## Calculated band gaps of crystals that contain sulfur

Using G0W0@PBE as implemented in ABINIT, the band gaps of 6 crystals that contain sulfur were calculated. The results are shown below. All structures used here had first been relaxed with r2SCAN. The column for mean atomic mass needs no calculation, since it follows from the chemical formula.

```
crystal            mean atomic mass (u)  band gap (eV)
Mg2SeS (P-4m2)                       40           4.31
MgS (rock salt)                      28           4.26
Sn2TeS3 (C2)                         77           2.49
CdS (zinc blende)                    72           1.98
LiAuH2S2 (Pm)                        45           1.68
PtS (P4_2/mmc)                      114           1.10
```

At 4.31 eV, the band gap of Mg2SeS is the largest listed here. The smallest value, 1.10 eV, is that of PtS. Taken as a whole, the table shows a tendency for the mean atomic mass to be lower in crystals whose band gap is larger. Sn2TeS3 goes against this trend. Its band gap is larger than that of LiAuH2S2, 2.49 eV against 1.68 eV. Yet its mean atomic mass is higher, 77 u against 45 u.